## Computed volume per atom and density of crystals that contain strontium

For 19 crystals that contain strontium, the volume per atom and density were calculated with SevenNet-l3i5 using SevenNet, and the results are collected in the table. No calculation was needed for the mean atomic mass, which followed from the formula.

| crystal | structure | volume per atom (Å³) | mean atomic mass (u) | density (g/cm³) |
|---|---|---|---|---|
| SrH2 | fluorite | 16.30 | 29.9 | 3.04 |
| Sr2MnFeO6 | Fm-3m | 12.02 | 38.2 | 5.28 |
| Sr2ZrTiO6 | P4/mcc | 13.35 | 41.0 | 5.10 |
| SrCaSn2O6 | I-42m | 13.37 | 46.1 | 5.73 |
| SrRuO3 | cubic perovskite | 12.65 | 47.3 | 6.21 |
| SrCd2F6 | P-3m1 | 14.77 | 47.4 | 5.33 |
| Sr2CuO3 | Immm | 14.90 | 47.8 | 5.33 |
| BaSrZr2O6 | Imm2 | 14.89 | 50.3 | 5.61 |
| Sr2ZrHfO6 | C2/m | 14.15 | 54.1 | 6.35 |
| Ba2Sr2RuMoO8 | Amm2 | 15.37 | 55.4 | 5.98 |
| SrBiSbO6 | P312 | 15.95 | 57.2 | 5.95 |
| SrZr2PbO6 | I-42m | 14.51 | 57.3 | 6.56 |
| BaSrHfSnO6 | P4/n | 14.33 | 61.8 | 7.17 |
| Sr3Ca | Cu3Au type | 51.25 | 75.7 | 2.45 |
| Sr2TiNbSe6 | P4/mmm | 26.42 | 79.0 | 4.96 |
| SrCd2As2 | P-3m1 | 26.61 | 92.5 | 5.77 |
| SrAg2 | Imma | 26.59 | 101.1 | 6.31 |
| SrLi2Ta2Te7 | I4/mmm | 27.71 | 113.0 | 6.78 |
| SrSn2Sb2 | P-3m1 | 34.01 | 113.7 | 5.55 |

Of the crystals in the table, Sr3Ca had the largest volume per atom, at 51.25 Å³, and Sr2MnFeO6 the smallest volume per atom, at 12.02 Å³. The volume per atom and the mean atomic mass mostly rose together: crystals with a larger volume per atom generally showed a higher mean atomic mass. SrH2 did not follow this tendency. Its volume per atom was larger than that of Sr2ZrHfO6 (16.30 Å³ against 14.15 Å³), yet its mean atomic mass was lower, at 29.9 u against 54.1 u. Likewise, BaSrHfSnO6 had a mean atomic mass of 61.8 u while Sr2CuO3 had one of 47.8 u, which was lower, even though Sr2CuO3 had the larger volume per atom (14.90 Å³ against 14.33 Å³). Splitting the table gave a mean volume per atom of 14.14 Å³ for the 11 crystals that contain oxygen and of 27.96 Å³ for the rest. It should be kept in mind that calculations of this kind do not establish that every crystal here can be made. Some are known only on paper.